**Crystals that contain oxygen compared by degree of spin polarisation near the Fermi level, net spin moment per atom and density of states near the Fermi level**

The table below lists the degree of spin polarisation near the Fermi level, net spin moment per atom and density of states near the Fermi level of 11 crystals that contain oxygen, calculated with WC in FLEUR. All geometries come from an earlier relaxation with PBE. The column for mean atomic mass follows from each formula and is not an output of the calculations.

| crystal | degree of spin polarisation (%) | mean atomic mass (u) | net moment per atom (μB) | DOS within 0.2 eV of the Fermi level (states/eV per atom) |
|---|---|---|---|---|
| LiNi2AgO4 (P2/m) | 27.3 | 37 | 0.18 | 0.382 |
| SrRuO3 (I4/mcm) | 28.6 | 47 | 0.36 | 0.483 |
| MnO (rock salt) | 41.6 | 35 | 2.36 | 0.469 |
| Li2NbOsO6 (R3) | 44.1 | 39 | 0.21 | 0.426 |
| Sr2MgReO6 (Fm-3m) | 61.4 | 48 | 0.09 | 0.390 |
| LuAg2RuO4 (C2/m) | 74.6 | 69 | 0.11 | 0.461 |
| Sr2VO4 (I4/mmm) | 83.0 | 41 | 0.12 | 0.338 |
| ScNiAu2O4 (P-3m1) | 83.1 | 70 | 0.12 | 0.312 |
| VO2 (rutile) | 92.1 | 28 | 0.33 | 0.516 |
| NaCeO2 (I4_1/amd) | 98.0 | 49 | 0.25 | 1.035 |
| Ce2TeO2 (I4/mmm) | 99.8 | 88 | 0.40 | 2.361 |

The largest net spin moment per atom in the table belongs to MnO (2.36 μB), the smallest to Sr2MgReO6 (0.09 μB). Net spin moment per atom and density of states near the Fermi level tend to rise together here, with some exceptions.

One exception: LiNi2AgO4 has the larger net spin moment per atom (0.18 μB against 0.11 μB for LuAg2RuO4), yet its density of states near the Fermi level (0.382 states/eV per atom) is lower than that of LuAg2RuO4 (0.461 states/eV per atom). MnO and NaCeO2 form a further exception. MnO has the larger net spin moment per atom (2.36 μB against 0.25 μB), yet its density of states near the Fermi level (0.469 states/eV per atom) is lower than that of NaCeO2 (1.035 states/eV per atom).